The table below lists the lattice parameter a and density of 6 crystals of space group Pmmm that contain molybdenum, all calculated with r2SCAN in GPAW 26.7.0.

```
crystal,a (Å),density (g/cm³)
ZrMoSiGe,3.5353,7.22
Ti3MoSi4,3.5250,5.07
TaWMo2Si8,3.2183,7.88
Ta3Mo5,3.2087,12.89
TaW2Mo,3.1969,16.40
Nb3Ru4Mo,2.9762,10.36
```

A larger lattice parameter a mostly comes with a lower density in this table, though not in every case. Exceptions exist. Take ZrMoSiGe: its lattice parameter a, 3.5353 Å, is larger than that of Ti3MoSi4, 3.5250 Å. Yet its density, 7.22 g/cm³, is higher than that of Ti3MoSi4, 5.07 g/cm³. The lattice parameter a of TaWMo2Si8 is 3.2183 Å, almost the same as the 3.2087 Å of Ta3Mo5. Their density values are clearly apart, though, at 7.88 g/cm³ and 12.89 g/cm³.